The table below lists the density of states near the Fermi level and change in volume per atom of 6 point defects in crystals that contain zinc, which I calculated with PBEsol in VASP 6.6.1.

| crystal | crystal structure | defect | DOS within 0.4 eV of the Fermi level (states/eV per atom) | change in volume (%) |
|---|---|---|---|---|
| ZnAl2 | Immm | Ga-doped, cell of 27 atoms | 0.346 | 0.04 |
| ZnCu | CsCl type | 6.25% Li | 0.259 | −0.16 |
| LiZn2Ni | Heusler | 25% W | 0.439 | 1.64 |
| ZnCuO2 | P3m1 | 25% Bi | 0.536 | 7.20 |
| Ba3ZnRu2O9 | P-3m1 | Re-doped, cell of 30 atoms | 0.473 | 0.89 |
| ZnNi3 | Cu3Au type | 12.5% Cu | 1.264 | −0.44 |

In this set, the change in volume per atom and the density of states near the Fermi level appear to vary independently of each other. Of the crystals in the table, ZnCuO2 with 25% Bi has the largest change in volume per atom (7.20 %) and ZnNi3 with 12.5% Cu the smallest (−0.44 %).